Calculated mean nearest-neighbour distance and density of crystals that contain hafnium

Here 17 crystals that contain hafnium are set side by side by their mean nearest-neighbour distance and density. Every value was computed with PBE using VASP 6.6.1.

| crystal | mean nearest-neighbour distance (Å) | density (g/cm³) |
|---|---|---|
| HfW5CN5 (P3m1) | 2.198 | 15.46 |
| HfTa3NbC5 (Imm2) | 2.241 | 12.67 |
| Hf2CoIr3Si4 (C222) | 2.447 | 12.18 |
| HfNbP (Pnma) | 2.600 | 9.75 |
| ZrHfTaO6 (P-3m1) | 2.177 | 9.30 |
| HfPbO4 (Cmmm) | 2.113 | 9.10 |
| HfNb5C5 (Cm) | 2.150 | 8.52 |
| Zr3HfC2N2 (Cmmm) | 2.307 | 8.39 |
| Hf2TiMoSi4 (Pmm2) | 2.648 | 7.79 |
| Hf2TiVO8 (P-42m) | 1.914 | 7.68 |
| SrHfO3 (Amm2) | 2.212 | 7.36 |
| HfSnSe4 (R-3m) | 2.799 | 6.73 |
| ZrHfGe2O8 (Cm) | 1.950 | 5.91 |
| RbHf2AlSO5 (Pmmm) | 2.110 | 5.84 |
| HfSiGe2 (P3m1) | 2.482 | 5.76 |
| Zr2HfGeS8 (P-4m2) | 2.499 | 4.61 |
| ZrHfTi2S8 (P1) | 2.454 | 4.57 |

Knowing the mean nearest-neighbour distance of a crystal here says little about its density, as the two do not follow each other in any clear way. The 3 crystals in the table that contain sulfur have a mean density of 5.01 g/cm³, compared with 9.04 g/cm³ for the rest. At one end of the range stands HfW5CN5, whose density of 15.46 g/cm³ is the highest here. At the other end is ZrHfTi2S8, with 4.57 g/cm³.